# On the minimum direct gaps of crystals of space group P6_3mc

Calculations with HSE06 in the unnamed code yield the minimum direct gaps of 6 crystals of space group P6_3mc, which the table collects. The crystal structures had been relaxed beforehand with PBEsol. The mean atomic mass is not a result of the calculations but follows directly from the formula.

```json
[
  {"crystal": "Al2InN3", "minimum direct gap (eV)": 2.47, "mean atomic mass (u)": 35.13},
  {"crystal": "CaCdGeP2", "minimum direct gap (eV)": 0.59, "mean atomic mass (u)": 57.41},
  {"crystal": "Al2GaN3", "minimum direct gap (eV)": 4.53, "mean atomic mass (u)": 27.62},
  {"crystal": "ScAl2N3", "minimum direct gap (eV)": 4.55, "mean atomic mass (u)": 23.49},
  {"crystal": "Al2BN3", "minimum direct gap (eV)": 5.92, "mean atomic mass (u)": 17.80},
  {"crystal": "ZrSiC2", "minimum direct gap (eV)": 1.27, "mean atomic mass (u)": 35.83}
]
```

No crystal here exceeds Al2BN3 in minimum direct gap, and none falls below CaCdGeP2. The crystal first in minimum direct gap is last in mean atomic mass, and so on through the whole table.